Mean nearest-neighbour distance and density across crystals that contain phosphorus

The mean nearest-neighbour distance and density below are computed values. We got them with LDA in SIESTA, for 19 crystals that contain phosphorus.

| crystal | structure | mean nearest-neighbour distance (Å) | density (g/cm³) |
|---|---|---|---|
| Al2PBr | R-3m | 2.609 | 3.5 |
| ZnGeAsP | P-4 | 2.374 | 4.8 |
| AlGaAsP | Pmm2 | 2.390 | 4.0 |
| AlB3P4 | Pmm2 | 1.921 | 2.2 |
| NiPb3P4 | I-42m | 2.338 | 6.8 |
| RbBaInP2 | P-4m2 | 3.009 | 3.6 |
| NaScZn4P4 | P2/m | 2.430 | 4.5 |
| PdB3P3 | Amm2 | 1.831 | 3.5 |
| ZnGeP2 | I-42d | 2.336 | 4.2 |
| Ga4AsP3 | P-43m | 2.365 | 4.5 |
| Ga5SbAs2P2 | R3m | 2.409 | 5.0 |
| In2SbP | P-4m2 | 2.626 | 5.4 |
| Ga2PN | P4/mmm | 2.350 | 5.9 |
| GaIn2As2P | P3m1 | 2.486 | 5.3 |
| InAg5PO6 | P312 | 1.971 | 8.1 |
| CoWP | Pnma | 2.227 | 13.0 |
| BSb2AsP2 | Cm | 2.237 | 5.0 |
| Zn2PF | P-6m2 | 2.298 | 4.7 |
| Ga4B3P7 | Cm | 2.094 | 3.9 |

Sort by the density and look at the mean nearest-neighbour distance. It jumps around. No clear relation. The mean nearest-neighbour distance runs from 1.831 Å for PdB3P3 up to 3.009 Å for RbBaInP2.

A caveat. Not all of these crystals may be makeable. This kind of calculation does not say. Some are known only on paper.